# Mean nearest-neighbour distance and net spin moment per atom for a set of crystals that contain cobalt

The table below gives the mean nearest-neighbour distance and net spin moment per atom of 15 crystals that contain cobalt, calculated with vdW-DF-cx in VASP.

| crystal | structure | mean nearest-neighbour distance (Å) | net moment per atom (μB) |
|---|---|---|---|
| CoO | rock salt | 2.081 | 1.28 |
| V2CoNi2Si4 | P3m1 | 2.332 | 0.16 |
| FeCo | Cmmm | 2.415 | 2.13 |
| CrCo2Si | Heusler | 2.415 | 1.00 |
| VCo2Si | Heusler | 2.430 | 0.63 |
| Fe2Co2Ni7Cu | P-4m2 | 2.439 | 1.02 |
| Fe2Co3Ni3 | P-4m2 | 2.452 | 1.46 |
| CrFe2Co2Ni7 | P-4m2 | 2.455 | 1.03 |
| TiFe2Co2Ni7 | P-4m2 | 2.456 | 0.90 |
| FeCo3Ni3Pt | P-4m2 | 2.474 | 1.23 |
| Co2WSi | Heusler | 2.490 | 0.19 |
| Co3Ni3PtW | P-4m2 | 2.507 | 0.39 |
| CoRu | Cmmm | 2.512 | 1.02 |
| MnCoIrSi | F-43m | 2.516 | 1.25 |
| TiCo | CsCl type | 2.548 | 0.33 |

Across these crystals, the net spin moment per atom and the mean nearest-neighbour distance vary without any clear relation to each other. Averaged over the 6 crystals that contain iron, the net spin moment per atom is 1.29 μB. For the remaining crystals it is 0.69 μB.